For 6 crystals of space group Amm2 that contain phosphorus, lattice parameter b, band gap and lattice parameter a were computed at the PW91 level with GPAW 26.7.0, as listed below.

```
crystal     b (Å)  band gap (eV)   a (Å)
Al2In2As3P   8.33          0.677  4.1501
AlGa3P4      7.82          1.531  3.9123
In4As3P      8.65          0.000  4.3227
Al4As3P      8.02          1.353  4.0126
Al3InAs3P    8.16          1.357  4.0919
AlIn3As3P    8.48          0.196  4.2408
```

The lattice parameter a is largest for In4As3P at 4.3227 Å and smallest for AlGa3P4 at 3.9123 Å. Lattice parameter a and lattice parameter b give the same ordering of the table, with no exceptions.